Crystals that contain boron, calculated Young's modulus, Debye temperature and formation energy

In the table below, 12 crystals that contain boron are listed together with their Young's modulus, Debye temperature and formation energy, which were calculated with PET-OMat-S using UPET 0.3.1.

```
crystal,Young's modulus (GPa),elastic Debye temperature (K),formation energy (eV/atom)
ScTiB4 (Immm),499.5,1158.2,-0.93
B4AsP3 (I-42m),315.7,884.8,-0.31
Nb3VB4 (Pm),462.3,772.6,-0.74
Al3BP2N2 (Pm),191.5,722.5,-0.70
Fe6NiPtB8 (C2),308.1,617.5,-0.27
HfTiB2 (P2_1/m),362.6,606.6,-0.75
Mn4BC (P4/mcc),267.3,587.2,-0.18
Sc3Al3Ga2In3BN12 (P3),183.1,545.6,-0.81
ScFe3B2 (P6/mmm),202.0,535.0,-0.43
Nb4BP2N (P-3m1),262.8,534.6,-0.84
Hf3Nb3B4 (Amm2),283.0,454.9,-0.55
La3Fe4Ru4B6 (Fmm2),177.0,402.3,-0.34
```

A higher Debye temperature tends to go with a higher Young's modulus in this table. This does not hold for Al3BP2N2 and Hf3Nb3B4. The Debye temperature of Al3BP2N2 is higher (722.5 K against 454.9 K), but its Young's modulus is lower (191.5 GPa against 283.0 GPa). Another deviation is observed for Sc3Al3Ga2In3BN12 relative to Nb4BP2N. The Debye temperature of Sc3Al3Ga2In3BN12 is higher (545.6 K versus 534.6 K), whereas the Young's modulus of Sc3Al3Ga2In3BN12, at 183.1 GPa, is lower than that of Nb4BP2N, at 262.8 GPa.